**Films with (110) faces compared by band gap, electron affinity and ionisation energy**

Below are the band gap, electron affinity and ionisation energy of 10 films with (110) faces, all calculated in PySCF 2.15.1 at the WC level. Before these calculations, the structures were relaxed using PBE.

```
crystal        crystal structure                     film  band gap (eV)  electron affinity (eV)  ionisation energy (eV)
Li2S(110)           antifluorite                   10.1 Å           3.53                   1.956                   5.491
PbTe(110)              rock salt                    4.6 Å           1.11                   3.720                   4.826
Zn3TeSe2(110)                  –  12 Å, Te at the surface           1.29                   3.770                   5.064
In3SbP2(110)                   –  13 Å, Sb at the surface           0.32                   3.973                   4.292
ZnSe(110)                      –  12 Å, Se at the surface           1.58                   4.015                   5.592
Zn3Se2S(110)                   –   12 Å, S at the surface           1.51                   4.108                   5.615
InP(110)                       –   13 Å, P at the surface           0.95                   4.304                   5.250
InAs(110)            zinc blende                   13.1 Å           0.45                   4.412                   4.860
BN(110)              zinc blende                    6.4 Å           2.15                   4.527                   6.673
CsKSnCl6(110)              F-43m                   14.9 Å           2.58                   4.658                   7.234
```

The ionisation energy ranges from 4.292 eV for In3SbP2(110) to 7.234 eV for CsKSnCl6(110). The ionisation energy mostly rises with the band gap: a larger band gap tends to come with a higher ionisation energy. Compare Li2S(110) and Zn3Se2S(110): the band gap is 3.53 eV against 1.51 eV, so larger for Li2S(110), but the ionisation energy of Li2S(110), 5.491 eV, is lower than the 5.615 eV of Zn3Se2S(110). The 3 crystals that contain indium have a mean ionisation energy of 4.801 eV, the others one of 5.785 eV.